Films with (001) faces: band gap, electron affinity and ionisation energy

The table lists the band gap, electron affinity and ionisation energy of 10 films with (001) faces, calculated with PBE in GPAW 26.7.0. These calculations started from structures that had already been relaxed with PBEsol.

| crystal | crystal structure | film | band gap (eV) | electron affinity (eV) | ionisation energy (eV) |
|---|---|---|---|---|---|
| AlN(001) | rock salt | 10.1 Å | 3.348 | 1.42 | 4.76 |
| Si(001) | C2/m | 20.4 Å, H-capped | 0.656 | 3.90 | 4.56 |
| Li2CO3(001) | C2/c | 5.6 Å | 4.978 | 1.02 | 5.99 |
| GeSnO4(001) | P-42_1m | 18.3 Å | 0.151 | 5.65 | 5.80 |
| ZrO2(001) | I4_1/amd | 10.7 Å | 3.205 | 2.72 | 5.93 |
| Os3Se4S2(001) | – | 9 Å, S at the surface | 0.272 | 4.64 | 4.92 |
| RbAuTe(001) | Pmma | 14.4 Å | 1.690 | 1.89 | 3.58 |
| NaSi2(001) | P4_132 | 6.4 Å | 0.213 | 3.91 | 4.12 |
| AgCl(001) | rock salt | 10.9 Å | 1.079 | 4.33 | 5.41 |
| SnO2(001) | rutile | 8.0 Å | 0.620 | 5.81 | 6.43 |

Crystals with a larger electron affinity mostly had a smaller band gap. Against this tendency, the band gap of SnO2(001) (0.620 eV) was larger than that of NaSi2(001) (0.213 eV), even though its electron affinity was larger (5.81 eV against 3.91 eV). Of all entries, the band gap of Li2CO3(001) was largest (4.978 eV), and that of GeSnO4(001) was smallest (0.151 eV).